Here are the minimum direct gap, electron affinity and ionisation energy I calculated for 7 films with (100) faces, using revPBE as implemented in VASP. The crystal structures themselves had been relaxed beforehand with PBE.

| crystal | crystal structure | film | minimum direct gap (eV) | electron affinity (eV) | ionisation energy (eV) |
|---|---|---|---|---|---|
| In3SbAsP(100) | – | 9 Å, As at the surface | 0.6 | 3.989 | 4.61 |
| In6BiSb2AsP2(100) | – | 9 Å, Bi at the surface | 0.3 | 3.842 | 4.14 |
| MgZnO2(100) | Pmn2_1 | 9.9 Å | 2.2 | 3.427 | 5.57 |
| Al5AsP4(100) | I-4 | 4.4 Å | 1.0 | 4.540 | 5.40 |
| SiGe(100) | Pmma | 11.9 Å, H-capped | 1.1 | 3.404 | 4.46 |
| In5Sb2As3(100) | Imm2 | 9.0 Å | 0.8 | 3.889 | 4.68 |
| AlGa2As2P(100) | Imm2 | 8.0 Å | 1.4 | 3.936 | 5.14 |

The ionisation energy follows the minimum direct gap fairly well, in the sense that crystals whose minimum direct gap is larger mostly have a higher ionisation energy too. SiGe(100) and In5Sb2As3(100) go against the trend. With a minimum direct gap of 1.1 eV, SiGe(100) lies above In5Sb2As3(100) at 0.8 eV, while its ionisation energy is lower, at 4.46 eV against 4.68 eV. The largest minimum direct gap belongs to MgZnO2(100) and the smallest minimum direct gap belongs to In6BiSb2AsP2(100), with values of 2.2 eV and 0.3 eV.